Below are 11 crystals that contain tin with their volume per atom and density. The values come from calculations with PBEsol, run in the unnamed plane-wave code. The mean atomic mass is not a calculated result. It follows from the formula.

\begin{tabular}{lrrrr}
\hline
crystal & structure & volume per atom (Å³) & mean atomic mass (u) & density (g/cm³) \\
\hline
Zn3SnO4 & P4/mmm & 11.63 & 47.36 & 6.764 \\
ZnSn3O4 & P-1 & 17.18 & 60.69 & 5.865 \\
Li7Sn2 & Cmmm & 17.24 & 31.78 & 3.061 \\
Be4SnSe4S & Imm2 & 19.14 & 50.27 & 4.361 \\
Au3Pd5Sn8 & Pm & 20.63 & 129.54 & 10.429 \\
AgSn & P-3m1 & 21.42 & 113.29 & 8.783 \\
Ge2SnSe3 & Cm & 23.47 & 83.48 & 5.907 \\
Mg2Sn & antifluorite & 25.59 & 55.77 & 3.620 \\
SnPbSeS & P2/m & 26.00 & 109.24 & 6.976 \\
Ge11Sn5 & Pmm2 & 26.39 & 87.03 & 5.477 \\
LaSn3 & Cu3Au type & 26.48 & 123.76 & 7.760 \\
\hline
\end{tabular}

Crystals with a higher density mostly have a higher mean atomic mass. The tendency does not hold for Zn3SnO4 and Ge11Sn5. The density of Zn3SnO4 is higher (6.764 g/cm³, against 5.477 g/cm³ for Ge11Sn5). Its mean atomic mass is lower (47.36 u, against 87.03 u). Density is mean atomic mass divided by volume per atom. Ge11Sn5 has heavier atoms than Zn3SnO4. But its volume per atom is 26.39 Å³, against 11.63 Å³. So Ge11Sn5 is the less dense one.